Table of net spin moment per atom, formation energy and degree of spin polarisation near the Fermi level for crystals that contain manganese

The table lists 9 crystals that contain manganese with their net spin moment per atom, formation energy and degree of spin polarisation near the Fermi level. We calculate all values with PBE in SIESTA 5.4.2.

| crystal | structure | net moment per atom (μB) | formation energy (eV/atom) | degree of spin polarisation (%) |
|---|---|---|---|---|
| MnFeCoNi | Pmmm | 2.19 | -0.043 | 58 |
| MnFe3CoPd3 | P-4m2 | 1.89 | -0.043 | 51 |
| MnCo2Ni | Pmm2 | 1.50 | 0.048 | 8 |
| MnHgSi | half-Heusler | 1.50 | 0.422 | 31 |
| MnCoSb | half-Heusler | 1.02 | 0.002 | 83 |
| MnCoPd3Pt3 | P-4m2 | 0.98 | -0.160 | 30 |
| MnCoCu3Pd3 | P-4m2 | 0.84 | -0.044 | 70 |
| Nb3Mn3Al2 | R3m | 0.68 | -0.142 | 13 |
| KMnP | P4/nmm | 0.59 | -0.456 | 45 |

As a rule, a higher formation energy comes with a larger net spin moment per atom. The rule is a tendency, not a law. An exception is MnCo2Ni against MnFeCoNi. Its formation energy is higher (0.048 eV/atom against -0.043 eV/atom), yet its net spin moment per atom is smaller (1.50 μB against 2.19 μB). At the top of the formation energy scale stands MnHgSi, with 0.422 eV/atom. At the bottom stands KMnP, with -0.456 eV/atom.